Sulfur vacancies in crystals that contain sulfur: maximum shift of a host atom, density of states near the Fermi level and defect formation energy

Listed below are 6 sulfur vacancies in crystals that contain sulfur together with their maximum shift of a host atom, density of states near the Fermi level and defect formation energy, each obtained from a PBE calculation in VASP.

```
crystal   crystal structure                                              defect  max. shift of a host atom (Å)  DOS within 0.4 eV of the Fermi level (states/eV per atom)  defect formation energy (eV)
Ni3S4                 Fd-3m                         S vacancy, cell of 27 atoms                          0.480                                                       0.59                         1.070
Cu2SeS                 P3m1           S vacancy (site 2 of 3), cell of 35 atoms                          0.743                                                       0.42                         1.347
TaNbPdS6                  –    S vacancy (site 5 of 6), sheet, cell of 26 atoms                          0.251                                                       0.26                         1.387
ZrWS2                  Pmm2  S vacancy (next to 4 W and 2 Zr), cell of 31 atoms                          0.087                                                       0.50                         1.886
Ta5AuS                F-43m                         S vacancy, cell of 27 atoms                          0.123                                                       0.61                         3.002
Ti4TeS3               P-6m2           S vacancy (site 1 of 2), cell of 31 atoms                          0.141                                                       0.79                         4.147
```

Crystals with a higher defect formation energy tend, on the whole, to have a smaller maximum shift of a host atom. One departure from the trend involves the S vacancy in Ti4TeS3 and the S vacancy in ZrWS2. The defect formation energy is 4.147 eV for the S vacancy in Ti4TeS3 and 1.886 eV for the S vacancy in ZrWS2, whereas the maximum shift of a host atom is 0.141 Å and 0.087 Å respectively, so the maximum shift of a host atom of the S vacancy in Ti4TeS3 is larger despite its higher defect formation energy. Defect energies are given for neutral defects, with atoms exchanged with the pure elements.